**Formation energy, lattice parameter b, lattice parameter a and density of crystals of space group C222 that contain gold**

The table lists the formation energy, lattice parameter b, lattice parameter a and density of 12 crystals of space group C222 that contain gold, calculated with r2SCAN in VASP.

| crystal | formation energy (eV/atom) | b (Å) | a (Å) | density (g/cm³) |
|---|---|---|---|---|
| AuSn8Sb | 0.1281 | 12.536 | 6.521 | 7.6 |
| AuSn2Sb2 | 0.1126 | 12.401 | 6.406 | 8.5 |
| AgAuBi8 | 0.1115 | 13.294 | 6.673 | 10.9 |
| AuSn2Bi2 | 0.0950 | 12.614 | 6.598 | 10.1 |
| AgAuSn8 | 0.0877 | 12.151 | 6.479 | 8.1 |
| CuAuSn8 | 0.0801 | 12.000 | 6.409 | 8.1 |
| Ga8AgAu | 0.0220 | 12.013 | 5.739 | 7.8 |
| NiAuSn8 | -0.0051 | 11.537 | 6.433 | 8.3 |
| AuPdSn8 | -0.0621 | 11.665 | 6.485 | 8.4 |
| In8AgAu | -0.0864 | 12.045 | 6.451 | 8.1 |
| Sr2Au3PdGe4 | -0.5772 | 10.272 | 6.402 | 9.2 |
| Sr2AuPd3Ge4 | -0.6847 | 10.268 | 6.281 | 8.1 |

The lattice parameter b is largest for AgAuBi8 and smallest for Sr2AuPd3Ge4. There is a tendency for the lattice parameter b to be larger where the formation energy is higher.

The tendency does not hold for AuSn8Sb and AgAuBi8. Although AuSn8Sb has a higher formation energy, 0.1281 eV/atom compared with 0.1115 eV/atom, its lattice parameter b of 12.536 Å is smaller than the 13.294 Å of AgAuBi8. A further exception is found for AuSn2Sb2 relative to AuSn2Bi2. Its formation energy of 0.1126 eV/atom is higher than the value of 0.0950 eV/atom for AuSn2Bi2. Its lattice parameter b, however, is smaller, at 12.401 Å compared with 12.614 Å. The 3 crystals that contain palladium have a mean lattice parameter b of 10.735 Å, compared with 12.288 Å for the others.